**Comparing density and mean nearest-neighbour distance in crystals of three elements**

The table below collects the density and mean nearest-neighbour distance for 17 crystals of three elements, computed with MACE-MPA-0 in MACE 0.3.16. One column doesn't come from the calculations at all. The mean atomic mass follows directly from each formula.

```
crystal   structure  density (g/cm³)  mean nearest-neighbour distance (Å)  mean atomic mass (u)
Zn7CdO8        P3m1              5.6                                2.014                 43.63
WMo3N4        P-6m2             11.0                                2.159                 65.96
TiZn2Pd      P4/mmm              7.8                                2.667                 71.26
HfNbO4         C2/m              6.8                                2.043                 55.90
CdCoTe2       P-4m2              5.8                                2.630                106.64
SrCaO2        P-6m2              4.2                                2.501                 39.92
CrBiO3          R32              7.6                                2.118                 61.79
CrMo3N4       P-6m2              8.5                                2.120                 49.48
ZnGa4Ni        C2/m              6.6                                2.475                 67.16
Co2NiCu2       Imm2              8.9                                2.468                 60.73
In4BiSb3       Pmm2              5.8                                2.872                129.19
AlNiF5         Immm              3.7                                1.826                 25.81
Zr2InS3       P-3m1              5.1                                2.706                 65.57
Zn2HgO3        P3m1              7.4                                2.037                 63.22
ScTiN2       P4/nmm              4.8                                2.130                 30.21
MnFe3N        Pm-3m              7.3                                2.041                 47.30
Fe2PO5     I4_1/amd              4.0                                1.750                 27.83
```

Nothing in the table has a mean nearest-neighbour distance above that of In4BiSb3, 2.872 Å, or below that of Fe2PO5, 1.750 Å. Most of the time, the crystal with the larger mean nearest-neighbour distance is also the one with the higher mean atomic mass. Take SrCaO2 and Zn2HgO3, though. The mean nearest-neighbour distance of SrCaO2 is larger, 2.501 Å to 2.037 Å, but its mean atomic mass, at 39.92 u, is lower than the 63.22 u of Zn2HgO3.